## The density of states near the Fermi level and work function of films that contain aluminium

In the table, 9 films that contain aluminium appear with their density of states near the Fermi level and work function. Each value was calculated with PBE in GPAW. The structures used here had first been relaxed with a different method, PBEsol.

| crystal | crystal structure | film | DOS within 0.2 eV of the Fermi level (states/eV per atom) | work function (eV) |
|---|---|---|---|---|
| Mg2Al3Cu2Ge(001) | – | 14 Å, Ge at the surface | 0.30 | 4.5 |
| Al3Cu(10-10) | P-3m1 | 7.3 Å | 0.31 | 3.9 |
| Al2NiPt(100) | P2_1 | 9.5 Å | 0.38 | 4.5 |
| TiAl2(010) | Cmmm | 6.0 Å | 0.42 | 4.2 |
| AlNi(110) | – | 12 Å, Al at the surface | 0.48 | 4.8 |
| AlGaCu(110) | – | 8 Å, Al at the surface | 0.48 | 4.6 |
| Y2AlRe2Sb(010) | Amm2 | 8.4 Å | 0.59 | 4.1 |
| Al5Co2(110) | – | 10 Å, Co at the surface | 0.62 | 4.6 |
| Al12Mo(001) | Im-3 | 3.8 Å | 0.69 | 4.2 |

Reading down the column, we found the largest work function for AlNi(110) (4.8 eV) and the smallest work function for Al3Cu(10-10) (3.9 eV). Sorting the crystals by work function left their density of states near the Fermi level values in no recognisable order.